**Volume per atom and density of crystals that contain nitrogen**

Here are the calculated volume per atom and density of 9 crystals that contain nitrogen. Method: LDA, run in VASP 6.6.1. The mean atomic mass is not a calculated result. It follows from the formula.

| crystal | structure | volume per atom (Å³) | mean atomic mass (u) | density (g/cm³) |
|---|---|---|---|---|
| VW2N3 | R32 | 9.420 | 76.8 | 13.534 |
| Zr5Hf3N8 | P3m1 | 11.427 | 69.0 | 10.024 |
| GaIn5N6 | P31m | 14.354 | 60.7 | 7.017 |
| CuAsN2 | I-42d | 10.811 | 41.6 | 6.393 |
| Sc2AlGa2InN6 | C2 | 10.173 | 37.9 | 6.192 |
| V2NO | P4/mmm | 8.418 | 33.0 | 6.504 |
| K3N | P6_3/mmc | 23.025 | 32.8 | 2.367 |
| B2PN | P3m1 | 8.540 | 16.7 | 3.237 |
| SiC2N4 | Pm | 7.328 | 15.4 | 3.501 |

Where the density is higher, the mean atomic mass is usually higher too. Not all crystals follow this. SiC2N4 has a higher density than K3N, 3.501 g/cm³ against 2.367 g/cm³. Its mean atomic mass, 15.4 u, is still lower than the 32.8 u of K3N. K3N is less dense than SiC2N4 even with heavier atoms. Each atom takes up 23.025 Å³, against 7.328 Å³ in SiC2N4. Density is the mean atomic mass over the volume per atom, so the extra room decides it. Across the table, the density ranges from 2.367 g/cm³ for K3N to 13.534 g/cm³ for VW2N3.

LDA usually gives volumes slightly smaller than measured, so densities come out slightly too high.